Comparison of films that contain nickel by calculated density of states near the Fermi level and work function

Calculations with PBEsol in CP2K were carried out for 20 films that contain nickel. The resulting density of states near the Fermi level and work function are summarized in the table. The geometries used here had been obtained beforehand by relaxation with r2SCAN.

```
crystal,crystal structure,film,DOS within 0.2 eV of the Fermi level (states/eV per atom),work function (eV)
NiSi(100),Pmmn,8.8 Å,0.4,4.96
NiPdSiGe(001),P2_1,16.7 Å,0.4,4.54
NiPt3Si4(010),P2_1/m,5.3 Å,0.4,4.86
NbAl5Ni2(100),I4/mmm,5.9 Å,0.5,4.44
GaNiPdAs(100),Pmn2_1,7.0 Å,0.5,4.65
YNi2B2C(100),I4/mmm,5.3 Å,0.5,4.19
Al2NiRh(110),P4/mmm,4.1 Å,0.6,4.97
TaNiB2(001),Pnma,8.1 Å,0.6,5.08
MgGaNi2(110),Heusler,6.2 Å,0.6,4.47
Al3Ni2Ru(100),Cmmm,6.1 Å,0.6,4.85
Al5Co2NiIr2(110),P2/m,5.3 Å,0.6,4.64
Al4CoNiRu2(100),I4/mmm,10.4 Å,0.7,5.05
NiPdGe2(100),Pmn2_1,3.5 Å,0.7,4.81
HfNi2Sb(10-10),P6_3/mmc,10.8 Å,0.7,3.96
La2InNi2(100),P4/mbm,11.3 Å,0.8,2.68
NiAs(10-10),NiAs type,6.2 Å,0.8,4.94
HfCoNiSi2(100),P4/nmm,5.5 Å,0.9,4.72
NiMo2(101),I4/mcm,7.4 Å,1.1,4.74
Nb2Ni(100),I4/mcm,9.2 Å,1.2,3.75
NiRu(110),P4/mmm,7.3 Å,1.7,5.16
```

Within this set, the work function cannot be inferred from the density of states near the Fermi level, as no clear trend connects the two. A mean work function of 5.02 eV is obtained for the 3 crystals that contain ruthenium, and one of 4.49 eV for the rest.